SIESTA 5.4.2 calculations at the AM05 level gave the density and volume per atom of 13 crystals of space group Imm2 shown in the table. Unlike the other columns, the mean atomic mass is not calculated but taken from the formula.

\begin{tabular}{lrrr}
\hline
crystal & mean atomic mass (u) & density (g/cm³) & volume per atom (Å³) \\
\hline
Ti4Al7Co & 36.61 & 4.06 & 14.962 \\
Zn3Sn2O5 & 51.36 & 5.58 & 15.296 \\
TiTaVN3 & 53.63 & 9.37 & 9.507 \\
Ga2InP3 & 57.86 & 4.34 & 22.149 \\
Al3SbAs2 & 58.76 & 3.88 & 25.155 \\
Ta2V2Si7Ge & 61.08 & 7.42 & 13.674 \\
Ge2SnTeS2 & 75.95 & 5.27 & 23.909 \\
Ga2InAs3 & 79.84 & 5.33 & 24.893 \\
Ta2W2Si7Ge & 83.23 & 9.87 & 13.999 \\
AlIn2SbAs2 & 88.04 & 5.05 & 28.970 \\
Sc2GeTe3Se & 89.19 & 5.52 & 26.834 \\
Ga2Te3 & 104.45 & 5.41 & 32.037 \\
ZnHg4Se3S2 & 116.88 & 7.29 & 26.634 \\
\hline
\end{tabular}

Crystals with a higher mean atomic mass mostly also have a larger volume per atom. This does not hold for Ta2W2Si7Ge and Al3SbAs2: Ta2W2Si7Ge has the higher mean atomic mass of the two, 83.23 u compared with 58.76 u, while its volume per atom of 13.999 Å³ is smaller than the 25.155 Å³ of Al3SbAs2.

Ta2V2Si7Ge and Zn3Sn2O5 form another exception. Although Ta2V2Si7Ge has a higher mean atomic mass than Zn3Sn2O5 (61.08 u and 51.36 u), the volume per atom of Ta2V2Si7Ge (13.674 Å³) is smaller than that of Zn3Sn2O5 (15.296 Å³). With 32.037 Å³, Ga2Te3 has the largest volume per atom in the table, while TiTaVN3 has the smallest, 9.507 Å³. Of the crystals in the table, 3 contain tantalum. Their mean volume per atom is 12.393 Å³, while that of the others is 24.084 Å³.